**Crystals of space group R3 compared by band gaps**

This table covers 8 crystals of space group R3. Its columns give the band gaps, computed with vdW-DF-cx using SIESTA. The atoms were not relaxed in these runs. That step had been done before, with LDA. The mean atomic mass is not a calculated result. It follows directly from the formula.

```
crystal     band gap (eV)  mean atomic mass (u)
Fe3OsC4              0.18                  50.7
ScAl5N6              3.83                  22.0
KLiTaNbO6            2.73                  41.6
LiTaNbAgO6           1.96                  48.5
Al5GaN6              4.04                  24.1
Fe3RuC4              0.24                  39.6
YAl5N6               3.41                  25.7
Al5InN6              3.23                  27.8
```

Put the mean atomic mass next to the band gap. Where the mean atomic mass is higher, the band gap is mostly smaller. Compare KLiTaNbO6 with Fe3RuC4. The mean atomic mass is 41.6 u for KLiTaNbO6 and 39.6 u for Fe3RuC4. The band gap is 2.73 eV for KLiTaNbO6 and 0.24 eV for Fe3RuC4. So here the trend breaks, since the band gap of KLiTaNbO6 is larger. Take the 4 crystals that contain aluminium as one group. Their band gap averages 3.63 eV. Everything else averages 1.28 eV.